I ran LDA calculations in GPAW for 8 crystals that contain rubidium. The table gives the resulting effective electron mass and formation energy for each of them.

```
crystal            structure  electron mass (mₑ)  formation energy (eV/atom)
RbNa5S6                 Amm2                 0.3                     -0.9145
Rb2AlInSe4             I-42m                 0.2                     -1.0195
RbPbI3      cubic perovskite                 0.1                     -1.2111
RbKPb2Cl6             P4/mmm                 0.2                     -1.5515
RbMnF3      cubic perovskite                 0.5                     -2.5850
RbCdF3      cubic perovskite                 0.4                     -2.5934
RbGaF4                 I-4m2                 0.6                     -2.7780
RbMgF3      cubic perovskite                 0.5                     -3.5044
```

As a rule, where the effective electron mass is larger, the formation energy is lower. There are exceptions, such as RbNa5S6 and RbPbI3: RbNa5S6 has the larger effective electron mass (0.3 mₑ against 0.1 mₑ), yet its formation energy is higher (-0.9145 eV/atom against -1.2111 eV/atom).

I split the table into the 4 crystals that contain fluorine and the remaining ones. Their mean formation energies are -2.8652 eV/atom and -1.1742 eV/atom. No crystal in the table has a formation energy above that of RbNa5S6 (-0.9145 eV/atom) or below that of RbMgF3 (-3.5044 eV/atom).